# Net spin moment per atom and density for a set of crystals of two elements

We calculated the net spin moment per atom and density of 8 crystals of two elements with r2SCAN, using VASP. The results are collected in the table.

| crystal | net moment per atom (μB) | density (g/cm³) |
|---|---|---|
| FeSn2 (I4/mcm) | 0.705 | 8.37 |
| CoPt (P4/mmm) | 1.207 | 15.78 |
| Co3Rh (Cu3Au type) | 1.710 | 9.76 |
| LaNi5 (P6/mmm) | 0.294 | 8.56 |
| CoNi3 (R-3m) | 0.992 | 9.24 |
| MnPt (R-3m) | 2.177 | 13.71 |
| NiF3 (R-3c) | 0.250 | 4.54 |
| NiF3 (R-3) | 0.250 | 4.54 |

Averaged over the 4 crystals that contain nickel, the net spin moment per atom is 0.447 μB. The remaining crystals give a mean of 1.450 μB. As a rule, the net spin moment per atom is larger where the density is higher, though the rule is not strict. Compare CoPt with Co3Rh. The density of CoPt is higher (15.78 g/cm³ against 9.76 g/cm³), while its net spin moment per atom is smaller (1.207 μB against 1.710 μB), contrary to the tendency.